## Crystals of space group P3m1: elastic constant C33, elastic constant C13 and Young's modulus

The table below lists elastic constant C33, elastic constant C13 and Young's modulus for 13 crystals of space group P3m1, calculated with r2SCAN in GPAW.

| crystal | C33 (GPa) | C13 (GPa) | Young's modulus (GPa) |
|---|---|---|---|
| SiC | 555.20 | 39 | 425.9 |
| Ga2BP3 | 250.26 | 51 | 165.2 |
| AlGaInP3 | 163.61 | 42 | 114.5 |
| MgZn2S3 | 131.76 | 43 | 77.1 |
| Al2BiAs | 125.21 | 26 | 81.5 |
| AlIn2Sb3 | 92.62 | 26 | 65.5 |
| Cd3TeS2 | 85.43 | 36 | 43.2 |
| ZnCd2Te2Se | 82.50 | 31 | 47.1 |
| Cd3TeSeS | 81.37 | 35 | 41.8 |
| HgCdSe2 | 80.29 | 37 | 38.0 |
| SrGaGeH | 71.57 | 21 | 101.9 |
| SrAlGeH | 71.55 | 21 | 102.5 |
| NaLi5Sb2 | 59.01 | 7 | 51.3 |

Of all entries, Ga2BP3 shows the highest elastic constant C13 and NaLi5Sb2 the lowest: 51 GPa against 7 GPa. Elastic constant C13 generally follows elastic constant C33: crystals whose elastic constant C33 is higher mostly have a higher elastic constant C13.

Compare Al2BiAs and HgCdSe2: Al2BiAs has the higher elastic constant C33 (125.21 GPa, 80.29 GPa), yet its elastic constant C13 of 26 GPa is lower than that of HgCdSe2, 37 GPa. AlIn2Sb3 and Cd3TeSeS also break the tendency. AlIn2Sb3 has the higher elastic constant C33 of the two, 92.62 GPa against 81.37 GPa, but its elastic constant C13 of 26 GPa is lower than the 35 GPa of Cd3TeSeS.